The following values of the density of states near the Fermi level, maximum atomic spin moment and work function refer to 8 films that contain nickel and were obtained from PBEsol calculations performed with SIESTA. The crystal structures had been relaxed with PBE before these calculations were performed.

\begin{tabular}{lrrrrr}
\hline
crystal & crystal structure & film & DOS within 0.2 eV of the Fermi level (states/eV per atom) & max. spin moment of an atom (μB) & work function (eV) \\
\hline
NiPt(110) & – & 12 Å, Pt at the surface & 1.6 & 0.8 & 5.26 \\
CoNi2Cu3(110) & Pmmm & 4.1 Å & 1.0 & 1.8 & 5.02 \\
FeNi3(111) & Cu3Au type & 6.1 Å & 0.9 & 3.0 & 5.01 \\
Al2CoNi(110) & P4/mmm & 6.1 Å & 0.6 & 0.2 & 4.71 \\
MnNi3(111) & Cu3Au type & 4.1 Å & 1.2 & 3.7 & 4.59 \\
Fe4Ni(010) & Fmmm & 4.0 Å & 1.2 & 2.8 & 4.54 \\
CrNiTe2(010) & Imm2 & 11.4 Å & 0.7 & 4.0 & 4.45 \\
Fe3Ni2(0001) & – & 8 Å, Fe at the surface & 1.4 & 3.2 & 3.40 \\
\hline
\end{tabular}

In general, a larger maximum atomic spin moment goes together with a smaller work function in this set, although the relation is not strict. One departure from this pattern concerns CoNi2Cu3(110) and Al2CoNi(110). The maximum atomic spin moment of CoNi2Cu3(110) is larger (1.8 μB against 0.2 μB), while its work function is larger (5.02 eV against 4.71 eV).